## Density of states near the Fermi level, maximum atomic spin moment and degree of spin polarisation near the Fermi level of crystals of space group Imm2 that contain platinum

Using GPAW with PBEsol, we computed the density of states near the Fermi level, maximum atomic spin moment and degree of spin polarisation near the Fermi level of 6 crystals of space group Imm2 that contain platinum. The results are listed in the table.

| crystal | DOS within 0.2 eV of the Fermi level (states/eV per atom) | max. spin moment of an atom (μB) | degree of spin polarisation (%) |
|---|---|---|---|
| NiPt | 1.558 | 0.826 | 48 |
| Ni2PdPt2 | 1.582 | 0.831 | 52 |
| CoNi2Pt2 | 1.270 | 1.880 | 65 |
| CoPt | 1.064 | 1.911 | 58 |
| FeCoPt | 1.115 | 2.689 | 62 |
| FeNi2Pt2 | 1.118 | 2.841 | 56 |

Crystals with a higher density of states near the Fermi level tended to have a smaller maximum atomic spin moment. This did not hold for FeNi2Pt2 and CoPt. The density of states near the Fermi level of FeNi2Pt2 was higher, 1.118 states/eV per atom against 1.064 states/eV per atom, yet its maximum atomic spin moment was larger, 2.841 μB against 1.911 μB. For the 3 crystals that contain cobalt, the mean density of states near the Fermi level came to 1.150 states/eV per atom, compared with 1.419 states/eV per atom for all the others. Of all the crystals in the table, Ni2PdPt2 had the highest density of states near the Fermi level (1.582 states/eV per atom), and CoPt had the lowest density of states near the Fermi level (1.064 states/eV per atom).